Each row is one of 15 films that contain silicon, with its calculated work function and density of states near the Fermi level. The method was PBE, and the program was Quantum ESPRESSO. The structures were relaxed beforehand with PBEsol.

```
crystal,crystal structure,film,work function (eV),DOS within 0.2 eV of the Fermi level (states/eV per atom)
MoSi2(001),I4/mmm,3.9 Å,4.391,1.254
ZrTiSi2(100),Pmn2_1,3.7 Å,4.018,0.734
TiSiSn(001),–,"7 Å, Sn at the surface",4.040,0.581
CaMgSi(11-20),P-6m2,11.4 Å,3.786,0.559
BaPtSi(001),–,"10 Å, Pt at the surface",3.009,0.533
TaWSi4(100),Cmmm,9.1 Å,4.231,0.516
HfTiSi2(010),Pmn2_1,6.6 Å,2.913,0.508
ZrCuSiP(100),P4/nmm,7.1 Å,4.660,0.492
CoCuSi2(100),Pmn2_1,10.2 Å,4.719,0.453
PdPtSiGe(010),P2_1/m,7.2 Å,4.672,0.432
Pd2SiGe(100),P2_1,14.8 Å,4.534,0.372
SiC(10-10),NiAs type,12.4 Å,5.876,0.369
Ni2PtSi3(010),–,"10 Å, Pt at the surface",4.971,0.282
Pt2Si(101),I4/mmm,9.8 Å,4.935,0.281
Si3C(11-20),P3m1,10.1 Å,4.599,0.162
```

At the top for density of states near the Fermi level stands MoSi2(001), with 1.254 states/eV per atom. At the bottom stands Si3C(11-20), with 0.162 states/eV per atom. Work function and density of states near the Fermi level run in opposite directions, as a rule. A larger work function mostly comes with a lower density of states near the Fermi level.

Compare MoSi2(001) with HfTiSi2(010). The work function is 4.391 eV for MoSi2(001) and 2.913 eV for HfTiSi2(010). The density of states near the Fermi level is 1.254 states/eV per atom and 0.508 states/eV per atom. So MoSi2(001) has the larger work function and yet the higher density of states near the Fermi level. CoCuSi2(100) and Si3C(11-20) likewise go against the tendency. With 4.719 eV, CoCuSi2(100) has the larger work function of the two. Si3C(11-20) has 4.599 eV. Yet the density of states near the Fermi level of CoCuSi2(100), 0.453 states/eV per atom, is higher than that of Si3C(11-20), 0.162 states/eV per atom.